Listed are 6 films that contain lithium with their work function and density of states near the Fermi level, as calculated with r2SCAN+D3(BJ) in GPAW 26.7.0. All structures are those obtained by prior relaxation with PBEsol.

```
crystal	crystal structure	film	work function (eV)	DOS within 0.2 eV of the Fermi level (states/eV per atom)
Li9Al4(001)	C2/m	15.5 Å	2.88	0.2
Li3Ga2(10-11)	R-3m	10.9 Å	3.07	0.2
Li3Al2(10-11)	R-3m	11.1 Å	3.30	0.3
LiPb(110)	CsCl type	9.9 Å	3.54	0.4
Li3Cd(110)	Fm-3m	13.9 Å	3.27	0.4
LiMgSn(110)	half-Heusler	9.0 Å	3.92	0.6
```

The work function broadly follows the density of states near the Fermi level: crystals whose density of states near the Fermi level is higher mostly have a larger work function. Li3Cd(110) departs from this: its density of states near the Fermi level is higher than that of Li3Al2(10-11) (0.4 states/eV per atom against 0.3 states/eV per atom), yet its work function is smaller (3.27 eV against 3.30 eV). Li9Al4(001) has the smallest work function (2.88 eV), and LiMgSn(110) the largest (3.92 eV).